Crystals that contain ruthenium, calculated formation energy, volume per atom and density

The table below holds formation energy, volume per atom and density for 11 crystals that contain ruthenium. All values were calculated with PBEsol using GPAW 26.7.0.

| crystal | formation energy (eV/atom) | volume per atom (Å³) | density (g/cm³) |
|---|---|---|---|
| RhRu (WC type) | 0.0271 | 13.46 | 12.58 |
| GaRu3 (P6_3/mmc) | 0.0620 | 13.55 | 11.43 |
| Ru6GeAs (R-3m) | 0.1806 | 13.82 | 11.33 |
| LaCeRu4 (F-43m) | -0.1434 | 17.76 | 10.65 |
| Ir3RuSe8 (R-3) | -0.3372 | 17.83 | 10.17 |
| Cu3Ru (Cmmm) | 0.1868 | 12.06 | 10.04 |
| PdRuSiGe (P2_1) | -0.4995 | 13.79 | 9.28 |
| IrRu3Se8 (R-3) | -0.4534 | 17.36 | 8.99 |
| Ir3RuSi8 (Cmmm) | -0.4744 | 15.21 | 8.21 |
| ScRuB (P-62m) | -0.5467 | 12.53 | 6.93 |
| TiRuO4 (I4_1md) | -2.0514 | 10.35 | 5.70 |

Crystals with a higher formation energy mostly have a higher density as well. Cu3Ru and RhRu go against the trend. Formation energy: 0.1868 eV/atom and 0.0271 eV/atom. Density: 10.04 g/cm³ and 12.58 g/cm³, so the density of Cu3Ru is lower. Of all entries, RhRu has the highest density and TiRuO4 the lowest (12.58 g/cm³ and 5.70 g/cm³).